# Point defects in crystals that contain lanthanum and their change in volume per atom and distance to the site's neighbours

The table below lists change in volume per atom and distance to the site's neighbours for 13 point defects in crystals that contain lanthanum. All values were calculated with PET-MAD-S 1.6 in UPET.

```
crystal    crystal structure                                                               defect  change in volume (%)  mean distance to neighbours (Å)
La6SnPb               P4/mmm                                                             8.33% Ca                  -0.5                            3.614
LaZnPt2             P6_3/mmc                                           Al-doped, cell of 24 atoms                   0.2                            2.579
La                       hcp                    6.25% Y, +0.8% biaxial strain in the (0001) plane                   1.1                            3.618
LaY                     P3m1                                                              12.5% K                   0.4                            3.766
LaSbTe                  Cmme  Nb-doped, +0.8% biaxial strain in the (110) plane, cell of 24 atoms                  -0.6                            3.230
LaPt2SiGe             P4/nmm                                                               25% Ir                  -1.5                            2.536
LaHg                  P4/mmm                      12.5% Cd, +3% biaxial strain in the (001) plane                   0.2                            3.612
LaSi                    Pnma                                           As-doped, cell of 32 atoms                   0.5                            2.861
La4BiSb                 I4mm                                           Sn-doped, cell of 30 atoms                   0.3                            3.400
LaAg2                   Imma                                           Mg-doped, cell of 24 atoms                   0.4                            3.179
LiLaSb2               P4/nmm                                            Y-doped, cell of 32 atoms                  -1.0                            3.424
LaIrP                 I4_1md                                           Se-doped, cell of 30 atoms                   0.9                            2.576
LaPt3Si                 P4mm                                           Ga-doped, cell of 30 atoms                   0.5                            2.459
```

Knowing the change in volume per atom of a crystal here tells you little about its distance to the site's neighbours. For change in volume per atom, La with 6.25% Y is at the top with 1.1 %. LaPt2SiGe with 25% Ir is at the bottom with -1.5 %.